The following table gives calculated values of formation energy and mean nearest-neighbour distance for 10 crystals that contain silicon. All values were obtained with LDA in VASP 6.6.1.

```
crystal         structure  formation energy (eV/atom)  mean nearest-neighbour distance (Å)
Ta2NbSi6             C222                      −0.589                                2.556
InPt5Si            P4/mmm                      −0.550                                2.532
Ni3PdSi3Ge             Pm                      −0.541                                2.289
MoSiGe               I4mm                      −0.388                                2.604
BaSrSi12             Amm2                      −0.158                                2.488
Zr2Pt2Si3Ge          Pmm2                      −0.717                                2.562
Pt8Si5Ge3              Pm                      −0.648                                2.426
TiNbSi4              Amm2                      −0.582                                2.489
TiPtSi       half-Heusler                      −0.996                                2.516
Si2Ge2SnPb             Cm                       0.189                                2.472
```

Of the crystals listed, MoSiGe has the largest mean nearest-neighbour distance, at 2.604 Å, and Ni3PdSi3Ge the smallest mean nearest-neighbour distance, at 2.289 Å. No clear relation between the formation energy and the mean nearest-neighbour distance is evident in this table.